The values below were calculated, not measured. They cover maximum gap near the Fermi level and maximum atomic spin moment for 19 point defects in crystals that contain oxygen and were obtained with PBE in VASP 6.6.1. The crystal structures had been relaxed with PBEsol beforehand.

```
crystal      crystal structure                                                                  defect  max. gap near the Fermi level (eV)  max. spin moment of an atom (μB)
GeO2                      Pbcn                                              Ag-doped, cell of 24 atoms                                0.91                             0.341
SiGeO4                    Cmmm                            25% N, +2% biaxial strain in the (001) plane                                1.07                             0.579
HfO2                  P4_2/mnm                                            Hf vacancy, cell of 23 atoms                                3.70                             0.577
Ba3Sr3P4O16               C2/m                                              Cl-doped, cell of 26 atoms                                1.87                             0.273
TaAlO4                    P2/c                                            Ta vacancy, cell of 23 atoms                                3.09                             0.712
YNbO4                     P2/c                                                                 12.5% N                                1.99                             0.424
Al3GaO6                     R3                                              Hg-doped, cell of 40 atoms                                3.41                             0.177
Ba2ScCuO4               P4/mmm                                            Cu vacancy, cell of 31 atoms                                2.31                             0.182
Mg4ZnO5                   C2/m                                              Cu-doped, cell of 50 atoms                                1.94                             0.585
InGaZnO4                   R3m                                            In vacancy, cell of 27 atoms                                1.54                             0.422
La2O3                    P-3m1  La vacancy, +1.5% biaxial strain in the (0001) plane, cell of 29 atoms                                3.94                             0.263
Ca4Al6O13                I-43m                                                                 7.69% N                                2.19                             0.541
Ta2O5                     Cmmm                           5% N, +0.8% biaxial strain in the (001) plane                                1.08                             0.467
ScGa2InO6                P-3m1                                            Ga vacancy, cell of 29 atoms                                2.15                             0.443
SiGeN2O                   P2_1                                                                   25% B                                3.50                             0.226
GaInCu2O4                P-3m1                                              Hg-doped, cell of 32 atoms                                0.30                             0.088
Mg2Ti3O8                P6_3mc                              Mg vacancy (4-fold site), cell of 25 atoms                                1.93                             0.523
Hf3TiO8                  P-43m                                              Ta-doped, cell of 48 atoms                                3.48                             0.304
LiNbO3                     R-3                                     Nb-on-Li antisite, cell of 40 atoms                                2.71                             0.743
```

In maximum atomic spin moment, the table spanned 0.088 μB (Hg-doped GaInCu2O4) to 0.743 μB (the Nb-on-Li antisite in LiNbO3). The maximum gap near the Fermi level and the maximum atomic spin moment did not follow each other in any clear way here.